The table below has 16 point defects in crystals that contain gallium in it. The columns are maximum gap near the Fermi level and distance to the site's neighbours. None of it is measured. It all comes from r2SCAN+D3(BJ) runs in GPAW 26.7.0.

| crystal | crystal structure | defect | max. gap near the Fermi level (eV) | mean distance to neighbours (Å) |
|---|---|---|---|---|
| AlGa3Sb4 | P-43m | 25% Ge | 0.73 | 2.47 |
| GaP | I-4m2 | 25% Zn, +1.5% biaxial strain in the (001) plane | 1.62 | 2.34 |
| GaInTe2 | P3m1 | 5.56% Br | 0.50 | 2.85 |
| Ga2TeSe | R3m | 25% Bi, −1.2% biaxial strain in the (0001) plane | 0.55 | 2.73 |
| Ga7As2P5 | R3m | Ge-doped, cell of 42 atoms | 1.29 | 2.40 |
| Ga3AlN4 | Pm | 25% C | 1.77 | 2.01 |
| Ga3InS4 | P3m1 | Te-doped, cell of 32 atoms | 1.62 | 2.60 |
| GaS | P6_3/mmc | 6.25% Pb | 0.88 | 2.65 |
| Ga2SeS | R3m | Sb-doped, cell of 28 atoms | 1.11 | 2.58 |
| Ga2InSe3 | P3m1 | I-doped, cell of 36 atoms | 0.93 | 2.82 |
| GaSe | P-6m2 | 25% Ge | 0.25 | 2.49 |
| Ga4Se3S | P3m1 | 6.25% Si | 1.22 | 2.38 |
| GaInTeSe | R3m | As-doped, cell of 28 atoms | 0.75 | 2.43 |
| GaInS2 | P-6m2 | 25% P | 0.70 | 2.29 |
| BaGa4Se7 | Pc | I-doped, cell of 24 atoms | 1.55 | 2.82 |
| Ga4In2Se3S3 | Cm | 25% Si | 0.22 | 2.36 |

The maximum gap near the Fermi level runs from 0.22 eV for Ga4In2Se3S3 with 25% Si up to 1.77 eV for Ga3AlN4 with 25% C. Sort by the distance to the site's neighbours and look at the maximum gap near the Fermi level. It jumps around. No clear relation. Mean maximum gap near the Fermi level: 0.60 eV for the 3 crystals that contain tellurium, 1.07 eV for the others. GaP with 25% Zn and Ga4In2Se3S3 with 25% Si have nearly equal distances to the site's neighbours, 2.34 Å and 2.36 Å. Their maximum gaps near the Fermi level differ clearly, 1.62 eV and 0.22 eV.